## Point defects in crystals that contain antimony, with defect formation energy, outward shift of the neighbours and maximum shift of a host atom

Listed: defect formation energy, outward shift of the neighbours and maximum shift of a host atom of 8 point defects in crystals that contain antimony, computed with PBEsol in SIESTA.

```
crystal     crystal structure                                                   defect  defect formation energy (eV)  mean outward shift of neighbours (Å)  max. shift of a host atom (Å)
Li3Sb              Cu3Au type                      Li-on-Sb antisite, cell of 32 atoms                          -1.1                                  0.28                          0.401
SbP                         –                      Sb vacancy, sheet, cell of 31 atoms                           0.9                                  0.04                          0.638
BiSbAs2O10                P-1                O vacancy (site 3 of 5), cell of 27 atoms                           0.4                                  0.10                          0.366
In5SbP4                   I-4               In vacancy (next to 4 P), cell of 29 atoms                           4.1                                 -0.26                          0.263
Sb2S3                       –  Sb-on-S antisite (3-fold site), sheet, cell of 30 atoms                           1.3                                 -0.03                          0.139
YNiSb            half-Heusler                      Ni-on-Sb antisite, cell of 24 atoms                           4.1                                  0.04                          0.071
SrCuSb               P6_3/mmc                      Sb-on-Cu antisite, cell of 24 atoms                           1.0                                  0.32                          0.321
BiSbS3                     C2      S vacancy (next to 1 Bi and 1 Sb), cell of 29 atoms                           0.9                                 -0.88                          1.547
```

A tendency is seen: as the defect formation energy rises, the maximum shift of a host atom mostly falls. Against this trend, the maximum shift of a host atom of the S vacancy in BiSbS3 (1.547 Å) is larger than that of the Li-on-Sb antisite in Li3Sb (0.401 Å), even though the defect formation energy of the S vacancy in BiSbS3 (0.9 eV) is higher than that of the Li-on-Sb antisite in Li3Sb (-1.1 eV).

Only neutral defects are treated, and their energies refer to atoms exchanged with the pure elements.